Here are densities of states near the Fermi level for 12 crystals that contain aluminium. The calculations used revTPSS and were carried out in VASP 6.6.1. The structures used here come from an earlier relaxation with PBE. The mean atomic mass is derived from the formula, not from the calculations.

```
crystal	DOS within 0.2 eV of the Fermi level (states/eV per atom)	mean atomic mass (u)
TiAlMo (P3m1)	0.747	56.93
Y4AlPd4Bi (P4/m)	0.573	101.73
Al3Cu3Pt2 (P-6m2)	0.446	82.72
Al3Cu3Rh2 (P-6m2)	0.443	59.68
SrCaHfAlO6 (F-43m)	0.434	42.92
Al3Ni2 (P4/mmm)	0.427	39.67
SrMg2Al2 (Cm)	0.415	38.04
Al5Co (P2/m)	0.373	32.31
Ca3Hf3Al2C2 (P-4m2)	0.334	73.37
Al3NiAg2 (P4/mmm)	0.279	59.23
AlInO3 (cubic perovskite)	0.233	37.96
K2AlAuI6 (P4/mmm)	0.095	106.35
```

No clear trend links mean atomic mass and density of states near the Fermi level in these data. The density of states near the Fermi level ranges from 0.095 states/eV per atom for K2AlAuI6 to 0.747 states/eV per atom for TiAlMo.